### Calculated mean nearest-neighbour distance and surface energy of films that contain tungsten

The table lists the mean nearest-neighbour distance and surface energy of 7 films that contain tungsten, calculated with PBEsol in VASP 6.6.1.

```
crystal,crystal structure,film,mean nearest-neighbour distance (Å),surface energy (J/m²)
IrWO5(010),Amm2,9.8 Å,1.88,0.8
VWCN(11-20),R3m,4.5 Å,1.99,2.7
WSO(100),Cmmm,6.9 Å,2.05,0.9
Ti3WC4(11-20),R-3m,7.6 Å,2.06,3.6
NbWSi4(100),C2/m,12.0 Å,2.57,2.4
TaW(100),Cmmm,6.4 Å,2.64,3.9
TaWMo3(010),Cm,6.7 Å,2.66,3.3
```

Crystals with a higher surface energy mostly have a larger mean nearest-neighbour distance as well. Compare VWCN(11-20) with WSO(100): the surface energy is 2.7 J/m² and 0.9 J/m² respectively, so VWCN(11-20) has the higher surface energy, yet its mean nearest-neighbour distance is smaller (1.99 Å against 2.05 Å). The extremes of surface energy are TaW(100) with 3.9 J/m² and IrWO5(010) with 0.8 J/m².